The table below covers 11 crystals of space group R-3m that contain carbon and gives the maximum zone-centre phonon frequency without LO shift, minimum optical phonon frequency and elastic constant C12 of each. PET-MAD-S 1.6 calculations in UPET supply every value.

\begin{tabular}{lrrr}
\hline
crystal & max. phonon at Γ, no LO shift (cm⁻¹) & min. optical phonon at Γ (cm⁻¹) & C12 (GPa) \\
\hline
Ta2Nb2WC5 & 627.0 & 64 & 145.89 \\
CaP2C & 1395.5 & 132 & 22.40 \\
Sc4C3 & 612.7 & 136 & 87.49 \\
TiNb4C2N3 & 601.4 & 90 & 159.98 \\
ZrNb4C2N3 & 602.8 & 85 & 156.88 \\
Zr2Nb2C3N & 636.6 & 92 & 131.63 \\
HfNb4C2N3 & 619.8 & 84 & 153.84 \\
Zr2V2C3N & 707.2 & 14 & 320.28 \\
Zr2Hf2C3N & 648.1 & 80 & 114.20 \\
Hf3MoC4 & 681.4 & 88 & 140.19 \\
Zr2SeC & 545.9 & 157 & 74.25 \\
\hline
\end{tabular}

At 157 cm⁻¹, the minimum optical phonon frequency of Zr2SeC is the highest in the table. Zr2V2C3N sits at the other end with 14 cm⁻¹. As a rule, though not without exceptions, the elastic constant C12 is lower where the minimum optical phonon frequency is higher. The tendency does not hold for TiNb4C2N3 and Zr2Hf2C3N. Although TiNb4C2N3 has a higher minimum optical phonon frequency (90 cm⁻¹, against 80 cm⁻¹ for Zr2Hf2C3N), its elastic constant C12 of 159.98 GPa is higher than the 114.20 GPa of Zr2Hf2C3N. The minimum optical phonon frequency declines at each step of the series TiNb4C2N3 90 cm⁻¹, ZrNb4C2N3 85 cm⁻¹, HfNb4C2N3 84 cm⁻¹, in which one element descends its group. For the 6 crystals that contain nitrogen, the minimum optical phonon frequency averages 74 cm⁻¹, compared with 115 cm⁻¹ for the rest.